This screening covers 12 crystals of space group R3m that contain carbon. For each crystal, the elastic constant C11 and shear modulus were computed at the PET-OMAD-S level using UPET 0.3.1.

```
crystal      C11 (GPa)  shear modulus (GPa)
TiWCN            495.1               167.64
Hf2Ti2CN3        461.9               163.73
TaVWC2           456.7               125.29
Si6GeC7          456.1               169.48
Si4GeC5          454.5               167.35
Zr3VC2N2         423.6               149.15
Zr3CN            298.9                84.36
Ti2Ta3Si2C3      283.4                46.79
NbSnC2           252.1                47.93
Al2CS            218.7                61.37
HfGeSnC          146.2                39.97
LiCSN             19.3                 7.43
```

The shear modulus of Si6GeC7 is the highest in this set, at 169.48 GPa. At the other end, LiCSN has a shear modulus of 7.43 GPa. Sorting by shear modulus roughly sorts the crystals by elastic constant C11 as well. Where the shear modulus is higher, the elastic constant C11 is usually higher. Si6GeC7 and Hf2Ti2CN3 run against this trend. Si6GeC7 has the higher shear modulus (169.48 GPa against 163.73 GPa). Yet its elastic constant C11 is lower, at 456.1 GPa against 461.9 GPa. Si4GeC5 and TaVWC2 form another exception. The shear modulus of Si4GeC5 (167.35 GPa) is higher than that of TaVWC2 (125.29 GPa). The elastic constant C11 of Si4GeC5 (454.5 GPa) is, however, lower than that of TaVWC2 (456.7 GPa).